### Band gap on the k-point mesh and volume per atom for a set of crystals that contain cobalt

For 7 crystals that contain cobalt, the band gap on the k-point mesh and volume per atom were calculated with PBE+U, using VASP 6.6.1. The values are collected below. A gap below 0.1 eV counts as zero.

| crystal | structure | gap on the k-point mesh (eV) | volume per atom (Å³) |
|---|---|---|---|
| Gd4Tb8Co5Bi | Immm | 0.0 | 25.2 |
| PrGd4Co6Hg11 | Cmmm | 0.0 | 21.2 |
| Ba2SrCo3O6 | P6_322 | 1.4 | 18.4 |
| KNaCoF4 | P4/mmm | 2.4 | 14.9 |
| Ba2Mn2CoF10 | C2/m | 3.2 | 14.9 |
| Na4LiCoO4 | Pmn2_1 | 1.9 | 13.4 |
| Ho2CoPtO6 | P2_1/c | 1.8 | 11.7 |

On the whole, the volume per atom falls as the band gap on the k-point mesh rises: where the band gap on the k-point mesh is larger, the volume per atom tends to be smaller. This does not hold for Ba2Mn2CoF10 against Ho2CoPtO6. With 3.2 eV its band gap on the k-point mesh is larger than the 1.8 eV of Ho2CoPtO6, but its volume per atom is larger: 14.9 Å³ compared with 11.7 Å³.